The table lists the ionisation energy, band gap and electron affinity of 7 films with (110) faces, all calculated with HSE06@PBE in GPAW. Before these calculations, we relax the crystal structures with PBEsol.

| crystal | crystal structure | film | ionisation energy (eV) | band gap (eV) | electron affinity (eV) |
|---|---|---|---|---|---|
| PbTe(110) | rock salt | 11.4 Å | 4.66 | 0.6 | 4.110 |
| SiGe(110) | zinc blende | 11.8 Å, H-capped | 4.79 | 1.6 | 3.225 |
| InN(110) | – | 11 Å, In at the surface | 5.93 | 0.9 | 5.046 |
| HgS(110) | – | 12 Å, S at the surface | 6.09 | 1.1 | 4.945 |
| ZnSe(110) | zinc blende | 8.0 Å | 6.37 | 2.9 | 3.461 |
| CsBrF(110) | I4/mmm | 12.1 Å | 6.60 | 3.9 | 2.697 |
| NaBr(110) | rock salt | 12.5 Å | 6.83 | 4.8 | 2.029 |

The band gap and the ionisation energy mostly go up together in this table. SiGe(110) and InN(110) break the tendency. The band gap is larger for SiGe(110) (1.6 eV, against 0.9 eV), while the ionisation energy is lower for SiGe(110) (4.79 eV, against 5.93 eV). The band gap is largest for NaBr(110) and smallest for PbTe(110): 4.8 eV against 0.6 eV.